**Computed densities for a set of crystals of space group R-3m**

For 16 crystals of space group R-3m, the densities were calculated with PBEsol, using ABINIT. The results are given in the table below. Unlike the other columns, the mean atomic mass comes from the formula alone, not from the calculations.

| crystal | density (g/cm³) | mean atomic mass (u) |
|---|---|---|
| Bi | 10.10 | 209 |
| PtIr | 22.02 | 194 |
| PtTe | 11.82 | 161 |
| CuAu | 14.88 | 130 |
| CuPt | 15.98 | 129 |
| CoIr | 16.83 | 126 |
| In | 7.41 | 115 |
| CoPd | 10.78 | 83 |
| As | 5.96 | 75 |
| MoS2 | 5.17 | 53 |
| Nb2CN | 8.11 | 53 |
| Zr2CN | 7.04 | 52 |
| ZrTiN2 | 6.57 | 42 |
| Ti2C | 4.64 | 36 |
| P | 3.35 | 31 |
| C | 2.04 | 12 |

The highest density in the table belongs to PtIr (22.02 g/cm³), and the lowest belongs to C (2.04 g/cm³). The density and the mean atomic mass mostly move in the same direction. A crystal with a higher density usually also has a higher mean atomic mass. Comparing CoIr with Bi shows an exception. The density of CoIr is higher (16.83 g/cm³ against 10.10 g/cm³), while its mean atomic mass is lower (126 u against 209 u). The lower density of Bi comes from the space its atoms occupy. Its volume per atom is 34.4 Å³, compared with 12.4 Å³ for CoIr, and this outweighs the heavier atoms of Bi, because density is mean atomic mass divided by volume per atom. Splitting the table by whether the crystals contain platinum gives 3 crystals with a mean density of 16.61 g/cm³, and a mean of 7.91 g/cm³ for the rest.